### Calculated values of minimum optical phonon frequency, maximum zone-centre phonon frequency without LO shift and mean nearest-neighbour distance for crystals of space group P3m1

Using UPET 0.3.1, PET-OMat-S calculations were carried out for 7 crystals of space group P3m1. The table holds their calculated minimum optical phonon frequency, maximum zone-centre phonon frequency without LO shift and mean nearest-neighbour distance.

```
crystal,min. optical phonon at Γ (cm⁻¹),"max. phonon at Γ, no LO shift (cm⁻¹)",mean nearest-neighbour distance (Å)
InB2PN2,-48.64,1177,1.67
AlIn4BN6,-307.70,1198,1.97
CaGaGeH,141.24,1159,2.11
Li2ZnSi3,122.70,363,2.51
ZrHfGeSe6,-34.53,188,2.71
CuAg2Br2Cl,-53.86,169,2.76
CdSnSb2,24.65,173,2.85
```

Across the table, the minimum optical phonon frequency ranged from -307.70 cm⁻¹ for AlIn4BN6 to 141.24 cm⁻¹ for CaGaGeH. Across the entries, the minimum optical phonon frequency and the mean nearest-neighbour distance varied without a clear pattern between them. A negative frequency in the table marked an imaginary phonon mode and meant that the structure, as computed, was not stable.